This table gives the band gap, effective hole mass and effective electron mass for 12 crystals of four elements. The values come from calculations with SCAN, done in VASP. The crystal structures had been relaxed with LDA before these calculations. The mean atomic mass depends only on the formula, not on the calculations.

| crystal | band gap (eV) | hole mass (mₑ) | mean atomic mass (u) | electron mass (mₑ) |
|---|---|---|---|---|
| Cs2RbBiF6 (Fm-3m) | 5.2 | 1.323 | 67.43 | 0.964 |
| Hf2GeSnO8 (Pm) | 3.4 | 2.721 | 56.36 | 0.469 |
| Cs2AgBiF6 (Fm-3m) | 2.9 | 0.758 | 69.67 | 0.756 |
| Cs2TlBiF6 (Fm-3m) | 2.8 | 0.342 | 79.32 | 0.429 |
| Zr2GeSnO8 (Immm) | 2.5 | 1.667 | 41.81 | 0.401 |
| RbPbI2Br (Pmmm) | 2.2 | 0.354 | 125.27 | 0.242 |
| Cs2InBiF6 (Fm-3m) | 1.8 | 0.278 | 70.36 | 0.380 |
| AlGa2InS6 (R3) | 1.6 | 0.622 | 47.36 | 0.166 |
| La2AlGaS6 (C2/m) | 1.1 | 0.539 | 56.69 | 0.460 |
| ScGaIn4N6 (P3m1) | 0.7 | 0.359 | 54.83 | 0.130 |
| AlGaSbAs (P3m1) | 0.7 | 0.154 | 73.35 | 0.177 |
| Cd3HgTe2Se2 (Pmm2) | 0.4 | 0.105 | 118.87 | 0.042 |

At the top of the range in effective electron mass stands Cs2RbBiF6, with 0.964 mₑ. At the bottom stands Cd3HgTe2Se2, with 0.042 mₑ. The effective electron mass and the band gap tend to rise together. Where the effective electron mass is larger, the band gap is mostly larger too.

La2AlGaS6 and RbPbI2Br go against this tendency. The effective electron mass of La2AlGaS6 is larger, 0.460 mₑ against 0.242 mₑ. Yet its band gap is smaller, 1.1 eV against 2.2 eV. The effective electron mass is almost equal for Hf2GeSnO8 (0.469 mₑ) and La2AlGaS6 (0.460 mₑ). The band gap, however, is 3.4 eV for Hf2GeSnO8 and 1.1 eV for La2AlGaS6.